## Fermi velocity and density in crystals that contain vanadium, calculated values

Calculated data: Fermi velocity and density of 10 crystals that contain vanadium. Method: PBE. Program: SIESTA 5.4.2. Mean atomic mass comes from the formula alone, not from the calculations.

| crystal | structure | mean atomic mass (u) | mean Fermi velocity (×10⁵ m/s) | density (g/cm³) |
|---|---|---|---|---|
| V2CO | R-3m | 32.5 | 3.84 | 5.76 |
| TiVSi2 | Pmm2 | 38.7 | 4.41 | 4.62 |
| VMoN2 | Imm2 | 43.7 | 3.90 | 7.67 |
| VMn | CsCl type | 52.9 | 5.62 | 7.38 |
| VZn3 | Cu3Au type | 61.8 | 3.63 | 7.40 |
| VPbCO | P3m1 | 71.5 | 4.88 | 7.19 |
| V2GeSn | P3m1 | 73.3 | 2.93 | 6.15 |
| YVCoAu | Amm2 | 98.9 | 2.29 | 8.62 |
| TaV | P-3m1 | 115.9 | 2.19 | 11.69 |
| VW3 | Cmmm | 150.6 | 5.74 | 16.10 |

The density follows the mean atomic mass in most cases. A higher mean atomic mass tends to mean a higher density. V2GeSn goes against this: its mean atomic mass is higher than that of VMoN2 (73.3 u against 43.7 u), yet its density is lower (6.15 g/cm³ against 7.67 g/cm³). V2GeSn is less dense than VMoN2 although its atoms are heavier. The reason is that they take up more room: 19.798 Å³ per atom against 9.470 Å³.